# Summary of volume per atom and band gap in crystals of space group C2

The table lists volume per atom and band gap for 14 crystals of space group C2, calculated with PBE+D3(BJ) in VASP 6.6.1. Only the mean atomic mass is not a calculated quantity, as it is set by the formula.

| crystal | mean atomic mass (u) | volume per atom (Å³) | band gap (eV) |
|---|---|---|---|
| Mg10GeBi | 44 | 21.7 | 0.000 |
| NiRhCl6 | 47 | 21.2 | 0.000 |
| Zn2GeP2Cl2 | 48 | 22.2 | 0.445 |
| CdCu2SnO4 | 53 | 15.3 | 0.000 |
| SiGeAs2Cl2 | 54 | 29.3 | 0.925 |
| Nb2BiSbCl16 | 54 | 28.7 | 1.563 |
| CdCu2SnS4 | 61 | 17.5 | 0.000 |
| TeS2 | 64 | 24.6 | 0.941 |
| NaSbP2Se6 | 68 | 26.0 | 1.141 |
| GaPTe2S2 | 70 | 28.2 | 0.186 |
| Se5S | 71 | 24.2 | 0.681 |
| AgSbP2Se6 | 77 | 25.0 | 0.881 |
| CdCu2SnSe4 | 84 | 20.1 | 0.000 |
| TiIrBr6 | 90 | 26.4 | 0.000 |

Where the volume per atom is larger, the band gap is usually larger too. One case against the tendency is TiIrBr6 versus Zn2GeP2Cl2: volume per atom 26.4 Å³ against 22.2 Å³, but band gap 0.000 eV against 0.445 eV, so the band gap of TiIrBr6 is smaller. Nb2BiSbCl16 and GaPTe2S2 have nearly the same volume per atom (28.7 Å³, 28.2 Å³) but clearly different band gaps (1.563 eV, 0.186 eV).